In SevenNet 0.13.0, we ran SevenNet-0+D3(BJ) calculations on 13 crystals of three elements. The table holds the resulting densities. The mean atomic mass follows from the formula of each crystal, so it is not a calculated result.

```
crystal          structure  mean atomic mass (u)  density (g/cm³)
LiInO2              P4/nmm                  38.4            5.441
ZnSnN2                 R3m                  53.0            6.414
In5Sb4As              Imm2                 113.6            5.608
SnSiO4                F222                  35.1            3.366
SrHfO3    cubic perovskite                  62.8            7.458
NbGaO4                C2/m                  37.8            4.895
BaCaF4                R-3m                  42.2            4.124
Si2GeO6               C222                  25.0            2.822
ZrTi3O8                 Cm                  30.2            4.064
NbTlO4                P2/c                  60.2            7.732
ZnSnO2                I4mm                  54.0            5.596
MgMnSe2              P-4m2                  59.3            3.881
CdHg4Se5             I-4m2                 131.0            7.387
```

- The density ranges from 2.822 g/cm³ for Si2GeO6 to 7.732 g/cm³ for NbTlO4.
- On the whole, the density rises with the mean atomic mass: where the mean atomic mass is higher, the density is mostly higher too.
- One exception is MgMnSe2, whose mean atomic mass of 59.3 u is higher than the 38.4 u of LiInO2, whilst its density, 3.881 g/cm³, is lower than 5.441 g/cm³.
- Although the atoms of MgMnSe2 are heavier than those of LiInO2, they occupy more space (25.4 Å³ per atom against 11.7 Å³). Since density is mean atomic mass over volume per atom, this explains why MgMnSe2 has the lower density.
- A further exception appears when In5Sb4As is compared with NbTlO4. The mean atomic mass of In5Sb4As is higher, at 113.6 u versus 60.2 u, while the density of In5Sb4As is lower, at 5.608 g/cm³ versus 7.732 g/cm³.
- Because density equals the mean atomic mass divided by the volume per atom, In5Sb4As can be less dense than NbTlO4 despite its heavier atoms. Its volume per atom is 33.6 Å³, against 12.9 Å³ for NbTlO4.
- NbTlO4 and MgMnSe2 have nearly the same mean atomic mass (60.2 u and 59.3 u), but their density differs clearly: 7.732 g/cm³ against 3.881 g/cm³.